Calculated maximum zone-centre phonon frequency without LO shift, Young's modulus and volume per atom for crystals that contain iron

For 15 crystals that contain iron we calculated the maximum zone-centre phonon frequency without LO shift, Young's modulus and volume per atom with SevenNet-l3i5 in SevenNet 0.13.0, and the table collects those values.

```
crystal,"max. phonon at Γ, no LO shift (cm⁻¹)",Young's modulus (GPa),volume per atom (Å³)
Mn4FeNiB4 (C2/m),819.3,213,9.0
Fe2WB3 (Cmcm),760.4,233,9.0
Fe2WB3 (C2/m),723.4,299,8.9
AlFeBi2O6 (R3),636.8,144,12.1
Fe2RuSbO6 (R3),568.1,149,11.4
CrFeCo6Si8 (R3),436.5,199,11.1
MnFe6 (C2/m),308.2,259,10.8
MnFeCo6 (P4/mmm),294.6,201,10.7
Cr3Fe3Ge2 (Amm2),294.6,112,12.0
Fe6CoPt (P4/mmm),284.9,161,12.1
Fe7Ni (Fm-3m),276.0,106,11.6
FeCoPd2 (Pmmm),270.1,228,13.4
Fe3NiSb4 (P2/m),233.2,110,17.1
Fe3Sb (Cu3Au type),227.3,102,13.6
TlFeCo2 (Heusler),178.5,68,13.8
```

For Young's modulus, the two ends are Fe2WB3 (C2/m) at 299 GPa and TlFeCo2 at 68 GPa. A crystal with a larger volume per atom here usually has a lower Young's modulus, though it isn't a strict rule. Not every crystal fits, though. FeCoPd2 has a volume per atom of 13.4 Å³ against 11.4 Å³ for Fe2RuSbO6, but its Young's modulus, at 228 GPa, is higher than the 149 GPa of Fe2RuSbO6. For FeCoPd2 and Fe3Sb the volume per atom hardly differs (13.4 Å³ and 13.6 Å³), while the Young's modulus clearly does (228 GPa and 102 GPa).